Below: density of states near the Fermi level and work function for 7 films with (110) faces, as calculated with LDA in GPAW. The calculations started from structures already relaxed with r2SCAN.

| crystal | crystal structure | film | DOS within 0.2 eV of the Fermi level (states/eV per atom) | work function (eV) |
|---|---|---|---|---|
| Ta3Ru(110) | P4/mmm | 9.0 Å | 0.96 | 4.774 |
| LiAg(110) | CsCl type | 11.1 Å | 0.31 | 3.689 |
| NiPdSi2(110) | Pmm2 | 6.8 Å | 0.33 | 5.051 |
| Mo(110) | bcc | 6.6 Å | 1.03 | 4.963 |
| HfTiN2(110) | P4/mmm | 8.8 Å | 0.47 | 2.713 |
| LiGa2Ir(110) | Heusler | 6.4 Å | 0.43 | 4.605 |
| Li2CdGe(110) | Heusler | 6.7 Å | 0.42 | 4.052 |

In this table, knowing the work function of a crystal said little about its density of states near the Fermi level.